**Crystals of two elements, electronic permittivity, mean nearest-neighbour distance and birefringence from calculation**

The electronic permittivity, mean nearest-neighbour distance and birefringence of 6 crystals of two elements were calculated with PBEsol in the unnamed code and are tabulated below.

```
crystal     structure  electronic relative permittivity  mean nearest-neighbour distance (Å)  birefringence, extraordinary less ordinary index
Li2Te    antifluorite                             5.069                                2.791                                             0.000
PbF3            Fm-3m                             3.140                                2.129                                             0.000
ZnF2         P4_2/mnm                             2.610                                2.027                                             0.034
SiF3            Fm-3m                             2.421                                1.764                                             0.000
ZrO2         P4_2/mnm                             5.145                                2.097                                             0.140
MgSe        NiAs type                             6.765                                2.729                                             0.000
```

In most cases the mean nearest-neighbour distance is larger where the electronic permittivity is higher. ZrO2 departs from this: its electronic permittivity is higher than that of Li2Te (5.145 against 5.069), yet its mean nearest-neighbour distance is smaller (2.097 Å against 2.791 Å). The electronic permittivity of Li2Te (5.069) is close to that of ZrO2 (5.145), while the mean nearest-neighbour distance is 2.791 Å and 2.097 Å respectively.